Crystals that contain chlorine: density, minimum direct gap and volume per atom

This table covers 18 crystals that contain chlorine. Their density, minimum direct gap and volume per atom were calculated in Quantum ESPRESSO at the PBEsol level.

| crystal | structure | density (g/cm³) | minimum direct gap (eV) | volume per atom (Å³) |
|---|---|---|---|---|
| RbK5Cl6 | C2/m | 2.2 | 5.1 | 30.94 |
| Na3YCl6 | R-3 | 2.3 | 5.4 | 26.41 |
| KClO3 | R3m | 2.5 | 5.0 | 16.27 |
| Hg3PClO4 | P2_13 | 8.4 | 2.6 | 16.06 |
| Cs3RbI3Cl | R-3m | 4.4 | 3.7 | 42.28 |
| Cs2PtCl4 | P4/mmm | 4.0 | 2.1 | 35.54 |
| RbKCl2 | R-3m | 2.5 | 5.0 | 32.50 |
| CsRbInAgCl6 | F-43m | 3.9 | 0.8 | 27.69 |
| Ba2Zr6BCl17 | I4/m | 3.7 | 1.1 | 25.08 |
| RbGeCl3 | P2_1/m | 2.9 | 3.5 | 30.30 |
| Cs2NaInCl6 | Fm-3m | 3.5 | 3.1 | 28.90 |
| Li6HS2Cl | C2 | 1.4 | 3.8 | 16.70 |
| K2ClF | P4/mmm | 2.2 | 5.1 | 25.61 |
| Na2ScH4ClO4 | P4/nmm | 2.1 | 4.5 | 12.92 |
| Ca2SbCl | P3m1 | 3.0 | 1.4 | 32.98 |
| NaClO4 | P4_2/nmc | 2.4 | 5.1 | 14.32 |
| GaCuPCl | I2_12_12_1 | 4.1 | 0.9 | 20.11 |
| RbAgCl2 | P-3m1 | 4.2 | 2.5 | 26.21 |

As the minimum direct gap rises, the density mostly drops, though not in every case. Compare Cs3RbI3Cl and Ca2SbCl: Cs3RbI3Cl has the larger minimum direct gap, 3.7 eV against 1.4 eV, yet its density of 4.4 g/cm³ is higher than the 3.0 g/cm³ found for Ca2SbCl. Likewise, the density of Hg3PClO4 is higher than that of CsRbInAgCl6 (8.4 g/cm³ against 3.9 g/cm³), even though Hg3PClO4 has the larger minimum direct gap, 2.6 eV compared with 0.8 eV. Averaged over the 4 entries that contain potassium, the minimum direct gap is 5.0 eV. For the rest it is 2.9 eV.